Crystals of space group Pm: density, mean nearest-neighbour distance and density of states near the Fermi level

Calculations with PBE in VASP give the density, mean nearest-neighbour distance and density of states near the Fermi level shown here. The set holds 10 crystals of space group Pm. Mean atomic mass needs no calculation. The formula alone gives it. PBE usually gives volumes slightly larger than measured. Densities are therefore slightly too low.

| crystal | density (g/cm³) | mean nearest-neighbour distance (Å) | mean atomic mass (u) | DOS within 0.2 eV of the Fermi level (states/eV per atom) |
|---|---|---|---|---|
| GeC | 5.53 | 1.83 | 42.3 | 0.23 |
| TiFe3B4 | 6.17 | 1.98 | 32.3 | 0.60 |
| CoNiSiGe | 7.12 | 2.31 | 54.6 | 0.36 |
| ZrMoS5 | 3.38 | 2.38 | 49.6 | 0.38 |
| NiPdSiGe | 7.64 | 2.38 | 66.5 | 0.29 |
| CoNiPd2Si2Sn2 | 7.94 | 2.40 | 78.0 | 0.31 |
| Ni3PtSi2Pb2 | 10.53 | 2.43 | 105.2 | 0.38 |
| ZrHfCoP | 9.09 | 2.48 | 89.9 | 0.78 |
| ZrTi2TaSi4 | 6.36 | 2.52 | 60.0 | 0.46 |
| Al2Cu3Ag3 | 7.92 | 2.66 | 71.0 | 0.32 |

Look at mean nearest-neighbour distance and mean atomic mass side by side. A larger mean nearest-neighbour distance usually comes with a higher mean atomic mass. One exception is ZrTi2TaSi4 compared with CoNiPd2Si2Sn2. The mean nearest-neighbour distance of ZrTi2TaSi4 is larger (2.52 Å against 2.40 Å). Its mean atomic mass, 60.0 u, is still lower than the 78.0 u of CoNiPd2Si2Sn2. Al2Cu3Ag3 has the largest mean nearest-neighbour distance in the table, at 2.66 Å. GeC has the smallest mean nearest-neighbour distance, at 1.83 Å.